**Results for films with (110) faces that contain oxygen: band gap, electron affinity and ionisation energy**

Listed below are 6 films with (110) faces that contain oxygen together with their band gap, electron affinity and ionisation energy, as calculated with HSEsol using VASP 6.6.1. Before these calculations, all structures were relaxed with PBEsol.

```
crystal	crystal structure	film	band gap (eV)	electron affinity (eV)	ionisation energy (eV)
LaTaN2O(110)	Fmmm	11.2 Å	2.1	3.281	5.388
MgZn2O3(110)	–	9 Å, Mg at the surface	2.3	3.112	5.440
TiO2(110)	I4_1/amd	6.7 Å	3.7	3.890	7.571
HfTiO4(110)	I4_1md	7.1 Å	4.2	4.590	8.768
SiO2(110)	I-42d	7.1 Å	5.3	4.062	9.393
LaTaO4(110)	C2/m	7.7 Å	5.7	1.552	7.263
```

Of all entries, LaTaO4(110) shows the largest band gap and LaTaN2O(110) the smallest, with values of 5.7 eV and 2.1 eV. The table shows a tendency for the ionisation energy to be higher in crystals whose band gap is larger. The comparison of LaTaO4(110) with HfTiO4(110) departs from the trend: the band gap is 5.7 eV for LaTaO4(110) and 4.2 eV for HfTiO4(110), but the ionisation energy is 7.263 eV and 8.768 eV, so LaTaO4(110) has the lower value.